## Crystals of space group Fm-3m: Young's modulus and formation energy

For 15 crystals of space group Fm-3m, the Young's modulus and formation energy were calculated with PBEsol, using CP2K, and the results are collected in the following table. The column of mean atomic mass is obtained from the formula of each crystal rather than from the calculations.

<table>
<tr><th>crystal</th><th>Young's modulus (GPa)</th><th>formation energy (eV/atom)</th><th>mean atomic mass (u)</th></tr>
<tr><td>Ba2ZrTiO6</td><td>265</td><td>-3.311</td><td>51</td></tr>
<tr><td>Ba2ZrNbO6</td><td>241</td><td>-3.158</td><td>55</td></tr>
<tr><td>KLaTi2O6</td><td>290</td><td>-3.088</td><td>37</td></tr>
<tr><td>Ba2TaGaO6</td><td>233</td><td>-2.873</td><td>62</td></tr>
<tr><td>Na2TaNbO6</td><td>294</td><td>-2.663</td><td>42</td></tr>
<tr><td>Ca2SiGeO6</td><td>334</td><td>-2.574</td><td>28</td></tr>
<tr><td>Ba2TiRuO6</td><td>270</td><td>-2.553</td><td>52</td></tr>
<tr><td>ZrNbPb2O6</td><td>147</td><td>-2.296</td><td>69</td></tr>
<tr><td>BaSn2PbO6</td><td>216</td><td>-1.733</td><td>68</td></tr>
<tr><td>Ca6SiBiN2</td><td>109</td><td>-0.889</td><td>51</td></tr>
<tr><td>Ca6SiGeN2</td><td>101</td><td>-0.758</td><td>37</td></tr>
<tr><td>Ca6AuSiN2</td><td>97</td><td>-0.750</td><td>49</td></tr>
<tr><td>Ti6AlSnC2</td><td>195</td><td>-0.643</td><td>46</td></tr>
<tr><td>Ca3Ga</td><td>32</td><td>-0.110</td><td>47</td></tr>
<tr><td>Sr3Ga</td><td>16</td><td>0.010</td><td>83</td></tr>
</table>

The Young's modulus ranges from 16 GPa for Sr3Ga to 334 GPa for Ca2SiGeO6. As a rule, though with some exceptions, the crystals with a higher formation energy are those with a lower Young's modulus.

Ca2SiGeO6 departs from this trend. Its formation energy is higher than that of Ba2ZrTiO6 (-2.574 eV/atom against -3.311 eV/atom), yet its Young's modulus is higher (334 GPa against 265 GPa). The mean Young's modulus is 254 GPa among the 9 crystals that contain oxygen and 92 GPa among those that do not.